## Data for films with (010) faces: surface energy and mean nearest-neighbour distance

This table holds calculated surface energy and mean nearest-neighbour distance for 16 films with (010) faces. I ran the calculations in LAMMPS at the EAM level.

```
crystal	crystal structure	film	surface energy (J/m²)	mean nearest-neighbour distance (Å)
Ta2Mo3(010)	Fmmm	9.2 Å	2.088	2.741
Al3Ag(010)	R-3m	7.2 Å	1.081	2.779
AgAu(010)	Pmmn	10.1 Å	1.031	2.795
TiW4(010)	Fmmm	6.7 Å	2.296	2.738
W2Mo(010)	Fmmm	8.9 Å	2.432	2.715
WMo3(010)	Cmmm	8.9 Å	2.267	2.710
TiW7(010)	Cmmm	8.9 Å	2.395	2.731
FeCoNi(010)	Imm2	5.3 Å	1.843	2.470
FeCo(010)	Cmmm	6.0 Å	1.782	2.430
Al3Ni(010)	C2/m	4.2 Å	1.435	2.606
AgW3(010)	Immm	4.4 Å	1.694	2.738
Fe2Co(010)	Fmmm	6.0 Å	1.669	2.438
ZrTa(010)	Cmmm	11.9 Å	1.581	2.913
TiW5(010)	Cmmm	6.7 Å	2.685	2.743
TiTa(010)	Cmmm	13.7 Å	1.651	2.813
NiCu5(010)	Cmmm	10.6 Å	1.500	2.528
```

The surface energy ranges from 1.031 J/m² for AgAu(010) to 2.685 J/m² for TiW5(010). Knowing the surface energy of a crystal in this table tells little about its mean nearest-neighbour distance. I split the table into the 6 crystals that contain tungsten and the others. The mean surface energy is 2.295 J/m² for the first group and 1.566 J/m² for the second.